Using GPAW with PBE, I obtained the band gap, density and volume per atom of 10 crystals of space group C2 that contain arsenic, listed in the table below.

```json
[
  {"crystal": "Ta2Nb2AsP3", "band gap (eV)": 0.00, "density (g/cm³)": 9.1, "volume per atom (Å³)": 16.357},
  {"crystal": "Nb8AsP7", "band gap (eV)": 0.00, "density (g/cm³)": 6.6, "volume per atom (Å³)": 16.176},
  {"crystal": "K4Na4Si3GeAs8", "band gap (eV)": 0.78, "density (g/cm³)": 3.0, "volume per atom (Å³)": 28.183},
  {"crystal": "Ga5Sb2As3", "band gap (eV)": 0.00, "density (g/cm³)": 5.2, "volume per atom (Å³)": 26.261},
  {"crystal": "Zn2Ge2As3P", "band gap (eV)": 0.25, "density (g/cm³)": 4.9, "volume per atom (Å³)": 22.696},
  {"crystal": "Al3InB2As4P2", "band gap (eV)": 0.75, "density (g/cm³)": 4.0, "volume per atom (Å³)": 20.105},
  {"crystal": "Al5Sb2AsP2", "band gap (eV)": 1.30, "density (g/cm³)": 3.5, "volume per atom (Å³)": 24.728},
  {"crystal": "Ta3NbAs3P", "band gap (eV)": 0.00, "density (g/cm³)": 10.8, "volume per atom (Å³)": 17.213},
  {"crystal": "KNaGeAs2", "band gap (eV)": 0.72, "density (g/cm³)": 3.2, "volume per atom (Å³)": 29.180},
  {"crystal": "GaInAs2", "band gap (eV)": 0.00, "density (g/cm³)": 5.2, "volume per atom (Å³)": 26.591}
]
```

I find a mean band gap of 0.00 eV for the 3 crystals that contain niobium, and 0.54 eV for the rest. As a rule, though with some exceptions, I find a lower density for crystals whose band gap is larger. For Al3InB2As4P2 and KNaGeAs2, the trend is reversed: Al3InB2As4P2 has the larger band gap of the two (0.75 eV and 0.72 eV), but the density of Al3InB2As4P2 (4.0 g/cm³) is higher than that of KNaGeAs2 (3.2 g/cm³). These calculations do not show whether all of these crystals can be made. Some of them exist only on paper.